This table gathers calculated values of band gaps for 11 crystals of space group Imm2 that contain tellurium. The calculations used LAK and were run in VASP 6.6.1. The geometries used here come from earlier relaxations with PBE. The mean atomic mass is not a calculated result but follows directly from the formula.

```
crystal      band gap (eV)  mean atomic mass (u)
Sc2GeTe2Se2           0.39                    82
Zn3Cd2TeSe4           1.25                    86
GeSb2Te2S2            0.00                    91
Cd3TeSeS              1.10                    96
GeBi2Te2S2            0.00                   116
Zr2InMo2Te8           0.29                   116
In2Te3                0.65                   122
Hg3TeSeS              0.00                   140
Pb3TeSeS              0.91                   143
CdHg2Te3              0.00                   149
SnPb4Te4Se            0.81                   154
```

The mean band gap comes to 0.74 eV across the 6 crystals that contain selenium, and to 0.19 eV across the others. No clear trend links the band gap to the mean atomic mass within this table.

Some of the crystals considered here exist only on paper, and calculations like these cannot show whether all of them can be made.